For 10 phosphorus-doped crystals, the change in volume per atom and substitution energy were calculated with PBE using VASP and are given below.

| crystal | crystal structure | defect | change in volume (%) | substitution energy (eV) |
|---|---|---|---|---|
| WC | WC type | P-doped, +0.5% biaxial strain in the (0001) plane, cell of 36 atoms | 1.04 | 0.9 |
| Mg2ZnCdO4 | P4mm | P-doped, cell of 32 atoms | 7.50 | 4.0 |
| PbTe | rock salt | P-doped, cell of 32 atoms | -1.52 | 1.8 |
| Zn5CdO6 | P3m1 | P-doped, cell of 48 atoms | 2.38 | 4.4 |
| C | diamond | P-doped, cell of 54 atoms | 2.81 | 6.3 |
| Zn2SeS | P6_3mc | P-doped, cell of 32 atoms | -0.01 | 2.1 |
| SnSiO4 | P2_1 | P-doped, cell of 24 atoms | 0.49 | 4.6 |
| ZnSe | wurtzite | P-doped, +2% biaxial strain in the (0001) plane, cell of 36 atoms | -0.33 | 1.9 |
| Si3Sn | P3m1 | P-doped, cell of 36 atoms | -2.25 | -0.2 |
| SiC | wurtzite | P-doped, cell of 36 atoms | -0.39 | 2.4 |

Among these crystals, the change in volume per atom is largest for P-doped Mg2ZnCdO4, at 7.50 %, and smallest for P-doped Si3Sn, at -2.25 %. In general, the substitution energy is higher where the change in volume per atom is larger.

P-doped WC and P-doped SiC run against this tendency. The change in volume per atom is 1.04 % for P-doped WC and -0.39 % for P-doped SiC, but the substitution energy of P-doped WC, 0.9 eV, is lower than that of P-doped SiC, 2.4 eV. The 3 crystals that contain oxygen have a mean change in volume per atom of 3.46 %. For the others, the mean is -0.09 %.

Defect energies are for neutral defects, with atoms exchanged against the pure elements.